## Values of distance to the site's neighbours and substitution energy for arsenic-doped crystals

The 11 arsenic-doped crystals below are listed with their distance to the site's neighbours and substitution energy, computed by PBEsol in GPAW 26.7.0.

```
crystal     crystal structure                                                               defect  mean distance to neighbours (Å)  substitution energy (eV)
GeBi2Te2S2                  –                                    As-doped, sheet, cell of 28 atoms                           2.9617                       1.1
TiSi                     Cmmm  As-doped, +0.8% biaxial strain in the (010) plane, cell of 32 atoms                           2.7858                       0.2
CdHgTeS                   R3m                                           As-doped, cell of 28 atoms                           2.5551                       1.1
HfTi3Si8                 Amm2                                           As-doped, cell of 36 atoms                           2.5398                       0.7
Ge                    diamond                                           As-doped, cell of 32 atoms                           2.5152                       0.6
Cs3Sb2Cl9                P321                                           As-doped, cell of 28 atoms                           2.5054                       0.6
SiGe7                      R3                                           As-doped, cell of 32 atoms                           2.4983                       0.0
Si2Ge                    P3m1                                           As-doped, cell of 48 atoms                           2.4710                       0.4
Si5Ge2                   Imm2                                           As-doped, cell of 28 atoms                           2.4323                       0.4
LaCuSO                 P4/nmm                                           As-doped, cell of 32 atoms                           2.4139                       1.6
Zn3SeS2                  P3m1                                           As-doped, cell of 24 atoms                           2.3887                       1.9
```

Extremes of substitution energy: maximum 1.9 eV (As-doped Zn3SeS2), minimum 0.0 eV (As-doped SiGe7). Within this set, the distance to the site's neighbours gives no useful indication of the substitution energy. For the 4 members that contain sulfur, the mean substitution energy is 1.4 eV. For all other members it is 0.4 eV.